# The mean nearest-neighbour distance, density and band gap of crystals that contain aluminium

I ran TPSS calculations in VASP 6.6.1 for 7 crystals that contain aluminium, and the table collects the resulting mean nearest-neighbour distance, density and band gap.

```
crystal,structure,mean nearest-neighbour distance (Å),density (g/cm³),band gap (eV)
AlCo2CuO4,C2/m,1.8845,5.6,0.00
AlPt,R-3m,2.6372,12.4,0.00
Ti3AlC,Pm-3m,2.2558,4.2,0.00
GaAlSb2,P-4m2,2.6791,4.8,0.49
AlB2AsP2,P3m1,2.0428,3.4,0.65
GaAlAs2,P-4m2,2.4704,4.4,1.13
GaAlP2,P-4m2,2.3743,3.2,1.68
```

In the series GaAlP2 1.68 eV, GaAlAs2 1.13 eV, GaAlSb2 0.49 eV, one element is replaced by its heavier neighbour in the same group each time, and the band gap goes down each time. Crystals with a higher density mostly turn out to have a smaller band gap. The tendency does not hold for GaAlSb2 compared with Ti3AlC. Although the density of GaAlSb2 is higher (4.8 g/cm³ against 4.2 g/cm³), its band gap, 0.49 eV, is larger than the 0.00 eV of Ti3AlC.